# Calculated distance to the site's neighbours, change in volume per atom and density of states near the Fermi level of point defects in crystals that contain nickel

Listed below are 14 point defects in crystals that contain nickel with their distance to the site's neighbours, change in volume per atom and density of states near the Fermi level, as obtained from PBE calculations in VASP.

```
crystal    crystal structure                      defect  mean distance to neighbours (Å)  change in volume (%)  DOS within 0.4 eV of the Fermi level (states/eV per atom)
Ni7Pt                  Fm-3m                    14.3% Au                           2.5987                  7.01                                                      1.506
Ni                       fcc  Mo-doped, cell of 27 atoms                           2.5048                  1.31                                                      1.496
Ti3Ni4                   R-3                    12.5% Pt                           2.5949                  3.26                                                      0.944
Fe7Ni                  Im-3m  Cu-doped, cell of 32 atoms                           2.4771                 -0.11                                                      0.943
FeNi3             Cu3Au type                    12.5% Zn                           2.5356                  0.41                                                      0.843
Al2Ni3Ag3               Pmm2                    12.5% Cd                           2.7501                  1.44                                                      0.606
MnNi2Sb              Heusler                    6.25% Li                           2.6721                  0.54                                                      0.554
TiNiSi2               Pmn2_1                      25% Hf                           2.7957                  2.46                                                      0.390
CoNi3Si8                R-3m                    12.5% As                           2.4422                  3.96                                                      0.316
NiPtSi2               Pmc2_1                    12.5% Cu                           2.5913                  0.65                                                      0.306
Ni3PtSi8              P4/mmm  Pd-doped, cell of 24 atoms                           2.4892                  2.57                                                      0.306
CoNiSi4                 R-3m                    12.5% Al                           2.3772                  1.48                                                      0.270
Al2NiCu               P4/mmm                    12.5% Ga                           2.7254                  0.29                                                      0.250
CoNi2Si6                Immm                    8.33% Ge                           2.3878                  1.71                                                      0.210
```

The change in volume per atom is largest for Ni7Pt with 14.3% Au (7.01 %) and smallest for Cu-doped Fe7Ni (-0.11 %). The data give no consistent trend of change in volume per atom with density of states near the Fermi level. Mean change in volume per atom: 3.41 % for the 3 crystals that contain platinum, 1.52 % for the rest. For Ni7Pt with 14.3% Au and Mo-doped Ni, the density of states near the Fermi level is 1.506 states/eV per atom and 1.496 states/eV per atom respectively, nearly the same, whereas the change in volume per atom is 7.01 % and 1.31 %.